The values in the table below are the maximum gap near the Fermi level, outward shift of the neighbours and defect formation energy of 12 magnesium vacancies, calculated with PBEsol using Quantum ESPRESSO 7.5.

| crystal | crystal structure | defect | max. gap near the Fermi level (eV) | mean outward shift of neighbours (Å) | defect formation energy (eV) |
|---|---|---|---|---|---|
| MgCO3 | R-3c | Mg vacancy, cell of 39 atoms | 5.03 | 0.128 | 9.2 |
| MgZnSi2O6 | R3 | Mg vacancy, cell of 39 atoms | 4.60 | 0.064 | 8.6 |
| Mg3Al2O6 | R3m | Mg vacancy (site 2 of 3), cell of 43 atoms | 3.02 | 0.193 | 8.5 |
| MgGa2O4 | spinel | Mg vacancy, cell of 27 atoms | 2.84 | 0.116 | 8.9 |
| Mg3ZnO4 | Pm-3m | Mg vacancy, cell of 31 atoms | 2.53 | 0.112 | 7.6 |
| MgSiN2 | I-42d | Mg vacancy, cell of 31 atoms | 2.52 | 0.164 | 5.9 |
| MgZnO2 | R-3m | Mg vacancy, +2.4% biaxial strain in the (0001) plane, cell of 27 atoms | 2.50 | 0.193 | 7.2 |
| SrMgSe2 | R-3m | Mg vacancy, −1.5% biaxial strain in the (0001) plane, cell of 27 atoms | 2.27 | 0.133 | 5.0 |
| MgZn4O5 | R-3m | Mg vacancy, cell of 39 atoms | 1.48 | 0.143 | 6.9 |
| Mg2ZnCdO4 | P4/mmm | Mg vacancy, cell of 31 atoms | 0.77 | 0.174 | 5.7 |
| MgRh2O4 | spinel | Mg vacancy, cell of 27 atoms | 0.71 | 0.161 | 4.6 |
| LiMgBi | half-Heusler | Mg vacancy, cell of 23 atoms | 0.46 | -0.149 | 2.0 |

If you separate out the 9 crystals that contain oxygen, their mean outward shift of the neighbours is 0.143 Å, against 0.049 Å for the remaining ones. As far as this table goes, the outward shift of the neighbours shows no clear dependence on the defect formation energy.

All defects here are neutral, with energies given for atoms exchanged with the pure elements.